For 10 point defects in crystals that contain bismuth, the defect formation energy and maximum shift of a host atom were obtained from SevenNet-l3i5+D3(BJ) calculations carried out with SevenNet 0.13.0, and the results are collected in the following table.

```
crystal,crystal structure,defect,defect formation energy (eV),max. shift of a host atom (Å)
LaSc2BiO6,R3,"Bi interstitial, cell of 31 atoms",5.521,2.203
LiBiO2,Pmm2,"F interstitial, +4.5% biaxial strain in the (100) plane, cell of 33 atoms",-3.763,1.899
RbBiF6,R-3,"F interstitial, +2% biaxial strain in the (0001) plane, cell of 25 atoms",0.419,0.945
BiSb3Te3S3,R3m,"S interstitial, cell of 31 atoms",0.549,0.828
Bi2SeO5,Aem2,"Bi vacancy (site 2 of 3), cell of 31 atoms",5.873,0.659
BiAsO4,I4_1/a,"Bi vacancy, cell of 23 atoms",8.132,0.238
BiSe,P-3m1,"Bi vacancy (site 3 of 3), cell of 35 atoms",1.546,0.170
Bi2Te2Se,R-3m,"Te vacancy, cell of 34 atoms",1.488,0.140
BiSb3Se6,R3m,"Bi-on-Se antisite (site 6 of 6), cell of 30 atoms",1.569,0.124
BiSbTeSe2,R3m,"Sb-on-Te antisite, cell of 35 atoms",0.735,0.096
```

Of all the entries, the Bi interstitial in LaSc2BiO6 shows the largest maximum shift of a host atom (2.203 Å) and the Sb-on-Te antisite in BiSbTeSe2 the smallest (0.096 Å). No clear relation between the defect formation energy and the maximum shift of a host atom appears in this table. The 5 crystals that contain selenium have a mean maximum shift of a host atom of 0.238 Å, compared with 1.223 Å for the others.